In CP2K, we ran PBEsol calculations on 7 crystals of two elements. The table holds the resulting densities of states near the Fermi level. Note the two steps: the structures were relaxed with r2SCAN, and the properties were calculated afterwards with a different method. Unlike the other columns, the mean atomic mass comes straight from the formula and not from the calculations.

| crystal | structure | mean atomic mass (u) | DOS within 0.2 eV of the Fermi level (states/eV per atom) |
|---|---|---|---|
| HfO | P-62m | 97.2 | 0.03 |
| BaAu5 | P6/mmm | 187.0 | 0.47 |
| TaAl | P3m1 | 104.0 | 0.73 |
| ZrO | P-62m | 53.6 | 0.06 |
| TaN | wurtzite | 97.5 | 0.20 |
| Zr2Ir | I4/mcm | 124.9 | 1.08 |
| TiO | P-62m | 31.9 | 0.16 |

The density of states near the Fermi level ranges from 0.03 states/eV per atom for HfO to 1.08 states/eV per atom for Zr2Ir. As a tendency, a crystal with a higher mean atomic mass also has a higher density of states near the Fermi level. Not every pair fits. Take HfO (mean atomic mass 97.2 u, density of states near the Fermi level 0.03 states/eV per atom) and TiO (mean atomic mass 31.9 u, density of states near the Fermi level 0.16 states/eV per atom): HfO has the higher mean atomic mass, yet its density of states near the Fermi level is lower. On average, the density of states near the Fermi level is 0.08 states/eV per atom for the 3 crystals that contain oxygen. For the remaining crystals it is 0.62 states/eV per atom.